We calculated the distance to the site's neighbours and change in volume per atom of 14 point defects in crystals that contain antimony with PET-OMAD-S. The calculations used UPET 0.3.1. The table gives the results.

```
crystal    crystal structure                                                              defect  mean distance to neighbours (Å)  change in volume (%)
GaSb             zinc blende                                          Pb-doped, cell of 32 atoms                            2.883                  2.07
AlInSbAs                 R3m                                                              25% Se                            2.811                  0.73
Cu2Sb                 P4/nmm                                                              25% Pb                            2.796                  1.27
Al4Sb3P                   Cm                                                            8.33% Te                            2.726                  0.03
GaAlSb2                 P3m1                                                              25% Zn                            2.604                 -0.76
Cu3SbSe4              Pmn2_1                                          Te-doped, cell of 32 atoms                            2.600                  1.43
GaIn2SbP2               P3m1                                                              25% Mg                            2.587                 -1.16
GaInSbP                 P3m1  Si-doped, +2% biaxial strain in the (0001) plane, cell of 36 atoms                            2.568                  0.32
GaInSbAs                 R3m                                          Ge-doped, cell of 28 atoms                            2.530                 -0.57
Al3InSb4               P-43m                                                              25% Ge                            2.516                 -4.62
Al4SbAs2P              P-42m                                          Ge-doped, cell of 32 atoms                            2.455                  1.14
Al2SbAs                  R3m                                          Ge-doped, cell of 28 atoms                            2.434                 -1.43
AlGa5Sb6                P3m1                                          Si-doped, cell of 36 atoms                            2.425                 -1.47
Cu3SbS4                I-42m                                          Ge-doped, cell of 32 atoms                            2.273                 -1.98
```

Crystals with a larger distance to the site's neighbours tend to have a larger change in volume per atom. An exception is GaAlSb2 with 25% Zn. Its distance to the site's neighbours of 2.604 Å is larger than the 2.455 Å of Ge-doped Al4SbAs2P. Its change in volume per atom of -0.76 % is smaller than the 1.14 % of Ge-doped Al4SbAs2P. The largest distance to the site's neighbours in the table belongs to Pb-doped GaSb (2.883 Å). The smallest distance to the site's neighbours belongs to Ge-doped Cu3SbS4 (2.273 Å).